**Calculated density, mean nearest-neighbour distance and maximum atomic spin moment across crystals of space group P3m1**

Using the unnamed code with PBEsol, we calculated the density, mean nearest-neighbour distance and maximum atomic spin moment of 12 crystals of space group P3m1, and the results are collected in the table. The mean atomic mass needs no calculation beyond the formula itself.

| crystal | density (g/cm³) | mean nearest-neighbour distance (Å) | max. spin moment of an atom (μB) | mean atomic mass (u) |
|---|---|---|---|---|
| Co5Ir5Ru2 | 16.0 | 2.53 | 1.6 | 121.5 |
| Co9Pd5 | 10.4 | 2.49 | 1.9 | 75.9 |
| Fe3Co10Pt | 10.2 | 2.45 | 2.4 | 68.0 |
| FeCoPd | 9.9 | 2.48 | 2.7 | 73.7 |
| Fe3Co10Pd | 9.4 | 2.45 | 2.3 | 61.7 |
| Co4Cu3 | 9.4 | 2.43 | 1.6 | 60.9 |
| Fe3Co10Ni | 9.2 | 2.44 | 2.1 | 58.3 |
| TiNbAl2Co8 | 7.9 | 2.42 | 0.7 | 55.5 |
| TiCo6Si3Ge3 | 7.5 | 2.37 | 0.0 | 54.1 |
| ZrVCN | 6.6 | 2.15 | 0.2 | 42.0 |
| VFe2N3 | 5.9 | 1.82 | 0.3 | 34.1 |
| MgVN2 | 4.2 | 1.99 | 0.8 | 25.8 |

At 2.7 μB, the maximum atomic spin moment of FeCoPd is the largest listed. TiCo6Si3Ge3 sits at the other end with 0.0 μB. Across the table, mean nearest-neighbour distance mostly increases along with maximum atomic spin moment, so a larger maximum atomic spin moment tends to mean a larger mean nearest-neighbour distance. For Fe3Co10Pt (maximum atomic spin moment 2.4 μB, mean nearest-neighbour distance 2.45 Å) and Co5Ir5Ru2 (maximum atomic spin moment 1.6 μB, mean nearest-neighbour distance 2.53 Å), the tendency fails: the larger maximum atomic spin moment belongs to Fe3Co10Pt, yet its mean nearest-neighbour distance is smaller.